# Computed elastic constant C11, mean nearest-neighbour distance, elastic constant C44 and elastic constant C12 for a set of crystals with the bcc structure

The table below collects the elastic constant C11, mean nearest-neighbour distance, elastic constant C44 and elastic constant C12 for 8 crystals with the bcc structure. Every value comes from an r2SCAN calculation carried out in the unnamed plane-wave code.

```
crystal  C11 (GPa)  mean nearest-neighbour distance (Å)  C44 (GPa)  C12 (GPa)
Ru           58.29                                2.625     183.89        430
Cu          157.14                                2.461     113.16        164
Cr          542.78                                2.450     111.90        148
Ag           94.90                                2.828      56.20        104
Li           14.12                                3.012      10.75         13
Sr           10.71                                4.166      10.26         10
Ba           12.79                                4.388       9.23          6
Ti          137.64                                2.817       5.56         82
```

Looking at the mean nearest-neighbour distance and the elastic constant C11 side by side, one tends to fall as the other rises: a larger mean nearest-neighbour distance mostly comes with a lower elastic constant C11. An example that runs the other way is Ag, whose mean nearest-neighbour distance of 2.828 Å is larger than the 2.625 Å of Ru, while its elastic constant C11, 94.90 GPa, is higher than the 58.29 GPa found for Ru. The mean nearest-neighbour distance ranges from 2.450 Å for Cr up to 4.388 Å for Ba. The mean nearest-neighbour distance hardly separates Cu (2.461 Å) from Cr (2.450 Å), while the elastic constant C11 does: 157.14 GPa against 542.78 GPa.